The table lists formation energy, mean nearest-neighbour distance and band gap for 8 crystals that contain selenium, calculated with PBE in VASP. Measured band gaps are usually larger than those calculated with PBE.

| crystal | structure | formation energy (eV/atom) | mean nearest-neighbour distance (Å) | band gap (eV) |
|---|---|---|---|---|
| Li3PSeS3 | Amm2 | -0.893 | 2.24 | 2.4 |
| LaGaSe3 | R3c | -1.161 | 2.48 | 1.8 |
| Zn3Se2S | I-4m2 | -0.730 | 2.43 | 1.4 |
| Mg6Te3SeS2 | P-62m | -1.009 | 2.78 | 1.1 |
| Sn2Pb2Te3Se | P4/mmm | -0.363 | 3.16 | 0.0 |
| Cd2HgSe2S | P3m1 | -0.476 | 2.64 | 0.0 |
| Ba2TiSnSe6 | Pmm2 | -1.166 | 2.67 | 0.0 |
| Sn2Te2SeS | C2/m | -0.201 | 2.79 | 0.0 |

Crystals that contain tin (3 in the table) average 0.0 eV in band gap, against 1.3 eV for the others. As a rule, where the band gap is larger, the mean nearest-neighbour distance is smaller. Compare Mg6Te3SeS2 with Cd2HgSe2S: the band gap of Mg6Te3SeS2 is larger at 1.1 eV (against 0.0 eV), but its mean nearest-neighbour distance of 2.78 Å is larger than the 2.64 Å of Cd2HgSe2S.